## Table of minimum direct gap and volume per atom for crystals of space group P6_3/mmc

The following 6 crystals of space group P6_3/mmc were calculated with SCAN in GPAW 26.7.0, and the table gives their minimum direct gap and volume per atom. The mean atomic mass requires no calculation beyond the formula of each crystal.

| crystal | mean atomic mass (u) | minimum direct gap (eV) | volume per atom (Å³) |
|---|---|---|---|
| Li3Bi | 57.45 | 1.118 | 21.10 |
| ScN | 29.48 | 1.601 | 13.35 |
| Li3Sb | 35.65 | 2.267 | 19.69 |
| Li3As | 23.94 | 2.329 | 16.03 |
| Si | 28.09 | 1.421 | 20.06 |
| Li3P | 12.95 | 2.533 | 14.67 |

Of the crystals listed, Li3P has the largest minimum direct gap, at 2.533 eV, and Li3Bi the smallest, at 1.118 eV. The mean atomic mass and the minimum direct gap broadly move in opposite directions: a higher mean atomic mass usually comes with a smaller minimum direct gap. A counterexample is Li3Sb against Si: its mean atomic mass is higher (35.65 u against 28.09 u), but its minimum direct gap of 2.267 eV is larger than the 1.421 eV of Si. Replacing one element by the next one down its group reduces the minimum direct gap at every step: Li3P 2.533 eV, Li3As 2.329 eV, Li3Sb 2.267 eV, Li3Bi 1.118 eV.